## A table of effective electron mass and formation energy for crystals of four elements

We calculated the effective electron mass and formation energy of 8 crystals of four elements using LDA as implemented in GPAW. The table below collects the values. Unlike the other columns, the mean atomic mass required no calculation beyond the formula.

\begin{tabular}{lrrr}
\hline
crystal & electron mass (mₑ) & formation energy (eV/atom) & mean atomic mass (u) \\
\hline
AlGa2InAs4 (Cm) & 0.037 & -0.316 & 72.6 \\
AlGa2InS6 (R3) & 0.110 & -0.805 & 47.4 \\
Mg5Zn3Te2Se6 (P1) & 0.152 & -0.919 & 65.4 \\
Mg2GaAgS4 (I-42m) & 0.208 & -1.052 & 44.3 \\
NaAg2PS4 (P-42c) & 0.238 & -0.443 & 49.7 \\
Al2InAsP2 (P3m1) & 0.337 & -0.418 & 50.9 \\
SiGeSe2S2 (C2) & 0.491 & -0.431 & 53.8 \\
TaAlSi2O8 (I-4m2) & 1.171 & -3.086 & 32.7 \\
\hline
\end{tabular}

Among these crystals, AlGa2InAs4 had the highest formation energy, at −0.316 eV/atom, and TaAlSi2O8 the lowest, at −3.086 eV/atom. The formation energy and the mean atomic mass tended to go up together in this table. Not every pair followed this tendency. NaAg2PS4 had the higher formation energy (−0.443 eV/atom against −0.919 eV/atom for Mg5Zn3Te2Se6), yet its mean atomic mass was lower: 49.7 u against 65.4 u.